Crystals that contain hafnium and their density, volume per atom and Fermi velocity

The density, volume per atom and Fermi velocity were calculated for 8 crystals that contain hafnium. The method is RPBE. The program is GPAW 26.7.0.

```
crystal     structure  density (g/cm³)  volume per atom (Å³)  mean Fermi velocity (×10⁵ m/s)
HfCoSi   half-Heusler             8.87                  16.6                            1.82
HfRuN2         P4/mmm            11.43                  11.2                            3.24
HfRh3      Cu3Au type            12.85                  15.7                            4.07
HfCrN2         P4/mmm             9.80                  11.0                            5.45
HfPt        CsCl type            16.42                  18.9                            5.97
HfAl3          I4/mmm             6.07                  17.7                            6.42
HfTiN2         P4/mmm             9.57                  11.0                            6.95
HfN         rock salt            13.36                  12.0                           10.38
```

No clear tendency connects the Fermi velocity with the density in these crystals. The Fermi velocity is highest for HfN (10.38 ×10⁵ m/s) and lowest for HfCoSi (1.82 ×10⁵ m/s).